## Calculated effective electron mass and minimum direct gap of crystals of space group P2/m

We calculated the effective electron mass and minimum direct gap for 6 crystals of space group P2/m and collected the results in the table below. The method was LDA, and the program was FLEUR MaX-R8.1. The structures used here came from an earlier relaxation with rev-vdW-DF2. The mean atomic mass in the table was not a result of the calculations. It followed directly from the chemical formula.

```
crystal  electron mass (mₑ)  minimum direct gap (eV)  mean atomic mass (u)
SnPbI4                  0.3                      1.8                 138.9
SnPbBr4                 0.4                      2.0                 107.6
HfPtS4                  0.4                      0.8                  83.6
SnPbCl4                 0.5                      2.4                  78.0
CdPbBr4                 0.6                      2.8                 106.5
CdPbCl4                 0.7                      3.4                  76.9
```

- The minimum direct gap was largest for CdPbCl4 at 3.4 eV and smallest for HfPtS4 at 0.8 eV.
- As a rule, a larger minimum direct gap went along with a larger effective electron mass in this table. The rule was a tendency, and it had exceptions.
- The trend breaks for SnPbI4 and HfPtS4. Although the minimum direct gap of SnPbI4 is larger (1.8 eV, compared with 0.8 eV for HfPtS4), the effective electron mass of SnPbI4 is smaller (0.3 mₑ, compared with 0.4 mₑ).
- We then looked at a series in which one element moved down its group while the rest stayed the same: SnPbCl4 2.4 eV, SnPbBr4 2.0 eV, SnPbI4 1.8 eV. Here the minimum direct gap fell each time.